### Calculated values of volume per atom, Young's modulus and Poisson's ratio for crystals that contain vanadium

This table collects our PBEsol results for the volume per atom, Young's modulus and Poisson's ratio of 13 crystals that contain vanadium. We run all calculations in VASP.

```
crystal        structure  volume per atom (Å³)  Young's modulus (GPa)  Poisson's ratio
HfNbV2N4            P3m1                   9.6                  463.3            0.258
VWC2                Pmm2                   9.7                  507.9            0.255
TaVC2             P4/mmm                  10.0                  557.0            0.220
V2Cd2O7            Fd-3m                  11.1                  233.7            0.293
NbVCN              P-6m2                  11.4                  271.8            0.329
LuVO4           I4_1/amd                  12.4                  146.3            0.334
V6CoRh              Pm-3                  12.6                  294.9            0.289
V2ZnCdO7              C2                  12.9                   66.6            0.391
VSiGe             P4/nmm                  13.4                  292.5            0.200
V3W                Fm-3m                  13.6                  159.1            0.384
TaV            CsCl type                  15.4                  141.0            0.383
VCoSn       half-Heusler                  15.7                  161.9            0.337
NbV3Fe4Sb4         P-43m                  16.0                  175.1            0.337
```

V2ZnCdO7 has the highest Poisson's ratio in the table, 0.391, and VSiGe has the lowest Poisson's ratio, 0.200. In most cases, a higher Young's modulus goes with a lower Poisson's ratio. The tendency does not hold for HfNbV2N4 and VSiGe. Although HfNbV2N4 has the higher Young's modulus of the two, 463.3 GPa against 292.5 GPa, its Poisson's ratio of 0.258 is higher than the 0.200 of VSiGe. With almost equal Young's modulus, 294.9 GPa for V6CoRh and 292.5 GPa for VSiGe, the two crystals still differ clearly in Poisson's ratio (0.289 and 0.200).